Computed work function and density of states near the Fermi level across films with (110) faces

The table lists the work function and density of states near the Fermi level of 6 films with (110) faces, calculated with PW91 in PySCF. The geometries come from an earlier relaxation with PBE.

```
crystal        crystal structure                    film  work function (eV)  DOS within 0.2 eV of the Fermi level (states/eV per atom)
PtSn4(110)                  Ccce                   8.5 Å               4.161                                                      0.478
Mo(110)                        –  9 Å, Mo at the surface               4.817                                                      0.974
ZnRhIrGe(110)              F-43m                   6.5 Å               4.948                                                      0.554
TaWMo2(110)              Heusler                   9.1 Å               4.778                                                      0.740
InSe(110)              rock salt                  10.5 Å               4.352                                                      0.399
WMo(110)                       –   9 Å, W at the surface               4.966                                                      0.769
```

In most cases, the crystals with the higher density of states near the Fermi level also have the larger work function. A departure from this pattern appears for PtSn4(110) and InSe(110). The density of states near the Fermi level is higher for PtSn4(110) (0.478 states/eV per atom) than for InSe(110) (0.399 states/eV per atom), yet the work function is smaller for PtSn4(110) (4.161 eV) than for InSe(110) (4.352 eV). Mo(110) shows the highest density of states near the Fermi level, 0.974 states/eV per atom. At the other end, InSe(110) has the lowest density of states near the Fermi level, 0.399 states/eV per atom. Averaged over the 3 crystals that contain molybdenum, the density of states near the Fermi level is 0.828 states/eV per atom, against 0.477 states/eV per atom for the rest.